The table below gives the calculated Poisson's ratio, band gap, elastic constant C12 and transverse speed of sound of 8 crystals that contain selenium, obtained with PBEsol in VASP 6.6.1.

```
crystal     structure  Poisson's ratio  band gap (eV)  C12 (GPa)  transverse speed of sound (km/s)
Mg3ZnSe4        Pm-3m           0.2441            0.0      38.90                             2.987
Hg5TeSeS3         R3m           0.3777            0.0      46.03                             1.345
MgHgSe2           R3m           0.3668            0.2      41.20                             1.574
Ga3CuP2Se2      P-4m2           0.2831            0.4      33.93                             2.828
LiBiSe2          R-3m           0.2519            0.9      27.05                             1.938
CsRbMgSe2       P-4m2           0.3260            1.3      23.93                             1.582
BaLi2Se2       I4/mmm           0.2481            1.5      11.10                             2.323
Li3TaSe3S         R3m           0.2701            2.7       4.92                             1.304
```

- In most cases a crystal with a higher elastic constant C12 has a smaller band gap.
- The tendency does not hold for MgHgSe2 against Mg3ZnSe4: the elastic constant C12 is higher for MgHgSe2 (41.20 GPa against 38.90 GPa), whereas its band gap is larger (0.2 eV against 0.0 eV).
- The mean band gap is 1.7 eV for the 3 crystals that contain lithium and 0.4 eV for the others.